Calculated density of states near the Fermi level, lattice parameter c and formation energy of crystals of the NiAs type

We calculate the density of states near the Fermi level, lattice parameter c and formation energy of 6 crystals of the NiAs type with r2SCAN, using the unnamed plane-wave code, and collect the results in the table below.

| crystal | DOS within 0.2 eV of the Fermi level (states/eV per atom) | c (Å) | formation energy (eV/atom) |
|---|---|---|---|
| NbTe | 0.7 | 7.3721 | -0.1744 |
| NbSe | 0.7 | 6.9894 | -0.6651 |
| BeTe | 0.1 | 6.0350 | 0.1016 |
| NbS | 0.7 | 6.6265 | -1.0943 |
| GePb | 0.6 | 7.6341 | 0.3498 |
| AuBi | 0.4 | 5.5933 | -0.0144 |

The largest value of the formation energy belongs to GePb (0.3498 eV/atom) and the smallest to NbS (-1.0943 eV/atom). Sorting by density of states near the Fermi level, we find that the formation energy mostly falls as the density of states near the Fermi level rises.

GePb departs from this tendency. Its density of states near the Fermi level is higher than that of BeTe (0.6 states/eV per atom against 0.1 states/eV per atom), but its formation energy is higher (0.3498 eV/atom against 0.1016 eV/atom). Going down the group in the series NbS -1.0943 eV/atom, NbSe -0.6651 eV/atom, NbTe -0.1744 eV/atom, we see the formation energy increase step by step.